## Data set on films that contain platinum: mean nearest-neighbour distance and surface energy

In the table, 13 films that contain platinum are listed together with their mean nearest-neighbour distance and surface energy, obtained from MEAM calculations performed in LAMMPS.

```
crystal      crystal structure    film  mean nearest-neighbour distance (Å)  surface energy (J/m²)
Cu6Pt(100)                C2/m  12.9 Å                                 2.51                  1.269
Cu3Pt(111)          Cu3Au type   8.5 Å                                 2.56                  1.373
NiPt3(001)                C2/c   6.6 Å                                 2.65                  1.657
NiPt(10-10)               R-3m   3.8 Å                                 2.52                  1.788
CuPt(11-20)               R-3m   9.6 Å                                 2.57                  1.953
Cu2Pt(100)                C2/m   4.0 Å                                 2.53                  1.988
Ni4Pt3(100)               C2/m  10.7 Å                                 2.54                  2.039
VPt3(111)           Cu3Au type   9.1 Å                                 2.67                  2.060
PtMo(100)                 Pmma  11.3 Å                                 2.69                  2.287
Fe3Pt(111)          Cu3Au type   6.5 Å                                 2.58                  2.324
TiPt8(001)              I4/mmm   5.9 Å                                 2.73                  2.523
Pt2Mo(001)                Immm   8.3 Å                                 2.69                  2.639
VPt2(010)                 Immm   9.5 Å                                 2.68                  2.702
```

The lowest surface energy was calculated for Cu6Pt(100), 1.269 J/m², whereas VPt2(010) reaches the highest surface energy in the set, 2.702 J/m². A broad positive relation between mean nearest-neighbour distance and surface energy is observed: a larger mean nearest-neighbour distance mostly goes with a higher surface energy. A counterexample is NiPt3(001), whose mean nearest-neighbour distance (2.65 Å) is larger than that of Ni4Pt3(100) (2.54 Å) but whose surface energy (1.657 J/m²) is lower than the value for Ni4Pt3(100) (2.039 J/m²). The 4 crystals that contain copper have a mean surface energy of 1.646 J/m², against 2.224 J/m² for the rest.